**Poisson's ratio, minimum direct gap and phonon-limited hole mobility at 300 K of crystals of three elements**

Table 1 gives calculated values of Poisson's ratio, minimum direct gap and phonon-limited hole mobility at 300 K for 15 crystals of three elements. The calculations used PBEsol and were run in Quantum ESPRESSO 7.5. For the mobility, the bands were fitted to HSE06 in VASP, and the electron–phonon couplings come from a GGA in Quantum ESPRESSO.

```
crystal           Poisson's ratio  minimum direct gap (eV)  hole mobility at 300 K (cm²/(V s))
B3SbAs2 (P3m1)               0.16                     1.54                              2770.4
Ca3SbN (Pm-3m)               0.17                     0.33                               271.2
B3BiAs2 (P3m1)               0.17                     0.72                              1770.8
GaBP2 (P3m1)                 0.21                     0.99                               633.0
AlB2As3 (I-4m2)              0.22                     0.56                              1549.0
Sc2GaN3 (I4/mmm)             0.22                     0.40                               165.6
BPSe4 (I-4)                  0.23                     1.48                               270.6
GaAl3N4 (I-42m)              0.26                     3.29                                30.8
GaAl3N4 (P-4m2)              0.26                     3.25                                31.8
YTlS2 (R-3m)                 0.26                     2.31                                99.7
Al2AsP (P-4m2)               0.27                     1.32                               149.6
ZnBeSe2 (P3m1)               0.28                     2.20                               123.7
AlIn2N3 (I-4m2)              0.31                     0.46                                74.3
BeHgS2 (R3m)                 0.32                     0.78                                25.7
MgCdS2 (R3m)                 0.36                     1.81                                19.8
```

Where the phonon-limited hole mobility at 300 K is higher, the Poisson's ratio is usually lower. The trend does not hold for ZnBeSe2 relative to GaAl3N4 (I-42m). The phonon-limited hole mobility at 300 K is higher for ZnBeSe2 (123.7 cm²/(V s)) than for GaAl3N4 (I-42m) (30.8 cm²/(V s)). The Poisson's ratio of ZnBeSe2 (0.28) is nonetheless higher than that of GaAl3N4 (I-42m) (0.26). Averaged over the 4 crystals that contain arsenic, the phonon-limited hole mobility at 300 K is 1560.0 cm²/(V s). For the rest of the table the mean is 158.7 cm²/(V s).